Using SIESTA 5.4.2 with WC, we calculated the minimum direct gap and ionisation energy for 15 films that contain arsenic. The table shows what came out. All structures used here had first been relaxed with PBE.

| crystal | crystal structure | film | minimum direct gap (eV) | ionisation energy (eV) |
|---|---|---|---|---|
| Rb3As(0001) | P6_3/mmc | 5.4 Å | 0.5 | 0.9 |
| AlBSbAs(11-20) | R3m | 7.8 Å | 0.5 | 4.6 |
| Ga5Sb4As(100) | Imm2 | 6.5 Å | 0.4 | 4.6 |
| GaIn2As2N(100) | Imm2 | 5.9 Å | 0.8 | 4.8 |
| AgBiAsI(11-20) | P3m1 | 4.3 Å | 1.3 | 4.9 |
| In5As2P3(100) | I-4m2 | 6.4 Å | 1.0 | 5.0 |
| In6Sb3AsP2(10-10) | P31m | 6.7 Å | 1.2 | 5.0 |
| Ga4InAs5(100) | Imm2 | 6.2 Å | 0.6 | 5.0 |
| GaAlAs2(11-20) | R3m | 8.1 Å | 1.5 | 5.1 |
| Ga2InAs3(11-20) | P3m1 | 4.2 Å | 1.8 | 5.2 |
| Al2In3As2P3(11-20) | R3m | 8.3 Å | 1.5 | 5.2 |
| AlInBAs3(11-20) | P3m1 | 3.9 Å | 1.5 | 5.3 |
| Ga2AsP(11-20) | R3m | 4.0 Å | 2.0 | 5.4 |
| ZnGeAsP(11-20) | R3m | 4.0 Å | 1.2 | 5.5 |
| Al2Ga2AsP3(010) | Cm | 7.8 Å | 1.8 | 5.5 |

Of the crystals in the table, Ga2AsP(11-20) has the largest minimum direct gap, at 2.0 eV, and Ga5Sb4As(100) has the smallest minimum direct gap, at 0.4 eV. As a rule of thumb for this table, the minimum direct gap is larger in crystals whose ionisation energy is higher.

ZnGeAsP(11-20) and Ga2InAs3(11-20) go against this. Although ZnGeAsP(11-20) has the higher ionisation energy of the two, 5.5 eV against 5.2 eV, its minimum direct gap is smaller, 1.2 eV against 1.8 eV. Ga2AsP(11-20) (5.4 eV) and ZnGeAsP(11-20) (5.5 eV) match closely in ionisation energy. In minimum direct gap they are clearly apart, with 2.0 eV and 1.2 eV.